The table below lists the lattice parameter c and c-axis Drude plasma energy of 9 crystals of space group I4/mmm that contain tin. I calculated all values with PBEsol in the unnamed code.

\begin{tabular}{lrr}
\hline
crystal & c (Å) & c-axis Drude plasma energy (eV) \\
\hline
Zr3Sn & 9.4031 & 3.484 \\
V2Sn & 8.8511 & 4.006 \\
AgSn3 & 8.5726 & 7.817 \\
Ag3Sn & 8.3126 & 6.227 \\
Pd3Sn & 7.5842 & 7.533 \\
Cu3Sn & 7.5172 & 7.442 \\
Pt2Sn & 7.4242 & 8.495 \\
Ni3Sn & 7.0724 & 6.321 \\
Si3Sn & 6.8504 & 12.859 \\
\hline
\end{tabular}

The lattice parameter c and the c-axis Drude plasma energy tend to move in opposite directions: where the lattice parameter c is larger, the c-axis Drude plasma energy is mostly lower. One counterexample is AgSn3 compared with Ni3Sn. Its lattice parameter c is larger (8.5726 Å versus 7.0724 Å), while its c-axis Drude plasma energy is higher (7.817 eV versus 6.321 eV). The c-axis Drude plasma energy is highest for Si3Sn, with 12.859 eV, and lowest for Zr3Sn, with 3.484 eV.